The change in volume per atom and distance to the site's neighbours shown below for 14 nitrogen-doped crystals that contain oxygen were calculated with PBE, with every run done in the unnamed code.

| crystal | crystal structure | defect | change in volume (%) | mean distance to neighbours (Å) |
|---|---|---|---|---|
| MnO | R-3m | N-doped, +4.5% biaxial strain in the (0001) plane, cell of 32 atoms | -0.68 | 2.1475 |
| Mn3O4 | I4_1/amd | N-doped, cell of 28 atoms | -1.86 | 1.9684 |
| CoSO4 | Cmcm | N-doped, cell of 36 atoms | -0.39 | 1.5725 |
| Ga2O3 | C2/m | N-doped, cell of 30 atoms | 0.62 | 1.9222 |
| GaInO3 | R-3 | N-doped, cell of 40 atoms | 0.53 | 2.1570 |
| Ba2SrHf3O9 | Cmmm | N-doped, cell of 30 atoms | 0.41 | 2.1606 |
| ZrHf3O8 | P2/m | N-doped, cell of 24 atoms | 0.84 | 2.1662 |
| In2CO | R3m | N-doped, cell of 28 atoms | -0.51 | 2.2108 |
| Ta2O5 | Cmmm | N-doped, +1.5% biaxial strain in the (001) plane, cell of 28 atoms | 0.18 | 1.9726 |
| Ni3SO6 | R3 | N-doped, cell of 40 atoms | -0.33 | 1.8800 |
| Sr2MgReO6 | Fm-3m | N-doped, cell of 40 atoms | 0.33 | 1.9482 |
| LaPO4 | I4_1/amd | N-doped, cell of 36 atoms | 0.61 | 1.6395 |
| La2O3 | P6/mmm | N-doped, cell of 30 atoms | 0.78 | 2.5225 |
| MgZn3O4 | P3m1 | N-doped, cell of 32 atoms | 0.11 | 1.9849 |

Across the table, the change in volume per atom does not follow the distance to the site's neighbours in any obvious way. Of all the crystals in the table, N-doped La2O3 has the largest distance to the site's neighbours (2.5225 Å) and N-doped CoSO4 has the smallest distance to the site's neighbours (1.5725 Å). Although the distance to the site's neighbours of N-doped Mn3O4 (1.9684 Å) is close to that of N-doped MgZn3O4 (1.9849 Å), their change in volume per atom differs clearly, at -1.86 % and 0.11 %.